### Calculated change in volume per atom and distance to the site's neighbours: point defects in crystals that contain arsenic

Below are change in volume per atom and distance to the site's neighbours for 12 point defects in crystals that contain arsenic. The values were computed with MACE-MPA-0+D3(BJ), using MACE.

```json
[
  {"crystal": "Al5InAs6", "crystal structure": "Cm", "defect": "10% Zn", "change in volume (%)": 0.966, "mean distance to neighbours (Å)": 2.471},
  {"crystal": "AlAs", "crystal structure": "zinc blende", "defect": "Si-doped, cell of 54 atoms", "change in volume (%)": 0.268, "mean distance to neighbours (Å)": 2.429},
  {"crystal": "Ga4As3P", "crystal structure": "P3m1", "defect": "Sn-doped, cell of 32 atoms", "change in volume (%)": 1.021, "mean distance to neighbours (Å)": 2.566},
  {"crystal": "AlGa2As3", "crystal structure": "Imm2", "defect": "Ge-doped, cell of 30 atoms", "change in volume (%)": 0.438, "mean distance to neighbours (Å)": 2.436},
  {"crystal": "InAs", "crystal structure": "zinc blende", "defect": "6.25% B", "change in volume (%)": -3.800, "mean distance to neighbours (Å)": 2.195},
  {"crystal": "Al3AsPN", "crystal structure": "P3m1", "defect": "Te-doped, cell of 24 atoms", "change in volume (%)": 3.173, "mean distance to neighbours (Å)": 2.603},
  {"crystal": "GaIn7As8", "crystal structure": "Pmm2", "defect": "Se-doped, cell of 32 atoms", "change in volume (%)": 0.467, "mean distance to neighbours (Å)": 2.700},
  {"crystal": "Al7As6P", "crystal structure": "Imm2", "defect": "Ge-doped, cell of 28 atoms", "change in volume (%)": -0.436, "mean distance to neighbours (Å)": 2.432},
  {"crystal": "AlInAsP", "crystal structure": "R3m", "defect": "Zn-doped, cell of 28 atoms", "change in volume (%)": 0.279, "mean distance to neighbours (Å)": 2.454},
  {"crystal": "Al2In2AsP3", "crystal structure": "Pm", "defect": "Te-doped, cell of 32 atoms", "change in volume (%)": 0.969, "mean distance to neighbours (Å)": 2.757},
  {"crystal": "As5P", "crystal structure": "Aem2", "defect": "Se-doped, cell of 36 atoms", "change in volume (%)": 0.647, "mean distance to neighbours (Å)": 2.565},
  {"crystal": "Al4Sb2AsP", "crystal structure": "Pm", "defect": "Si-doped, cell of 32 atoms", "change in volume (%)": -1.280, "mean distance to neighbours (Å)": 2.418}
]
```

Crystals with a larger distance to the site's neighbours mostly have a larger change in volume per atom as well. Against the tendency: distance to the site's neighbours 2.700 Å for Se-doped GaIn7As8 and 2.471 Å for Al5InAs6 with 10% Zn, change in volume per atom 0.467 % and 0.966 %. The change in volume per atom of Se-doped GaIn7As8 is thus smaller despite its larger distance to the site's neighbours.